**A worked example: Debye temperature, longitudinal speed of sound, shear modulus and density in crystals of four elements**

Here we look at 8 crystals of four elements. For each one, the Debye temperature, longitudinal speed of sound, shear modulus and density were computed with SevenNet-0, using SevenNet 0.13.0, and the results are collected in the table.

```
crystal	elastic Debye temperature (K)	longitudinal speed of sound (km/s)	shear modulus (GPa)	density (g/cm³)
Bi4AsIO4 (C2/m)	203	2.896	25	8.90
Th4Se3SO4 (I4mm)	278	4.335	45	9.16
Ge4Te2SeS (C2/m)	290	4.394	36	5.60
Ga2Cu2Se3S (I4/mmm)	314	4.631	38	6.10
MnFeNiPd (P4mm)	329	4.212	48	8.78
Li2Ga2S3O (Pc)	333	4.698	21	3.07
Ba3Nb2SnO9 (P-3m1)	441	5.723	69	6.50
ZrHfVO6 (P3m1)	507	6.666	81	7.33
```

A crystal with a higher longitudinal speed of sound will, more often than not, also have a higher Debye temperature. Ge4Te2SeS and MnFeNiPd run against this tendency. Ge4Te2SeS has the higher longitudinal speed of sound of the two (4.394 km/s and 4.212 km/s), while its Debye temperature is lower (290 K and 329 K). For Debye temperature, the table runs from 203 K for Bi4AsIO4 up to 507 K for ZrHfVO6.